### Calculated distance to the site's neighbours and substitution energy of zirconium-doped crystals

Using SevenNet-l3i5 in SevenNet, distance to the site's neighbours and substitution energy were calculated for 8 zirconium-doped crystals, and the table gives the results.

```
crystal   crystal structure                      defect  mean distance to neighbours (Å)  substitution energy (eV)
InAlN2                I-42d  Zr-doped, cell of 32 atoms                           2.1182                      -2.5
TaAgS3                 Cmcm  Zr-doped, cell of 30 atoms                           2.6519                      -1.2
Ta2NbWC4               P3m1  Zr-doped, cell of 32 atoms                           2.3164                      -0.5
ZnS                wurtzite  Zr-doped, cell of 36 atoms                           2.4665                      -0.4
ScN               rock salt  Zr-doped, cell of 32 atoms                           2.2547                       0.0
HfFe2           cubic Laves  Zr-doped, cell of 24 atoms                           2.9387                       0.2
YSb             zinc blende  Zr-doped, cell of 32 atoms                           2.7619                       0.7
TiTaRu2              P4/mmm  Zr-doped, cell of 32 atoms                           2.7672                       0.8
```

On the whole, the crystals with a larger distance to the site's neighbours are also those with a higher substitution energy, with some exceptions. Zr-doped TaAgS3 runs against this: its distance to the site's neighbours is larger than that of Zr-doped ScN (2.6519 Å against 2.2547 Å), yet its substitution energy, -1.2 eV, is lower than the 0.0 eV of Zr-doped ScN. Looking at the distance to the site's neighbours alone, the range runs from 2.1182 Å for Zr-doped InAlN2 to 2.9387 Å for Zr-doped HfFe2. All defects here are neutral. Their energies refer to atoms exchanged with the pure elements.